Crystals of space group Imma that contain selenium: density and mean nearest-neighbour distance

Calculations with r2SCAN in the unnamed code gave the density and mean nearest-neighbour distance listed here. The table holds 6 crystals of space group Imma that contain selenium. The mean atomic mass is not a calculated result. It follows from the formula.

| crystal | density (g/cm³) | mean atomic mass (u) | mean nearest-neighbour distance (Å) |
|---|---|---|---|
| PtSnSe4 | 6.82 | 104.95 | 2.554 |
| HfSnSe4 | 6.32 | 102.18 | 2.689 |
| Sn3PbSeS3 | 5.95 | 92.31 | 2.933 |
| Y2Cu2SeSO2 | 5.89 | 55.99 | 2.325 |
| SnSeS | 5.00 | 76.58 | 2.630 |
| Ca3SiSe | 2.44 | 45.46 | 2.849 |

The largest mean nearest-neighbour distance in the table belongs to Sn3PbSeS3. The smallest belongs to Y2Cu2SeSO2. Is density related to mean nearest-neighbour distance in this table? Not in any clear way.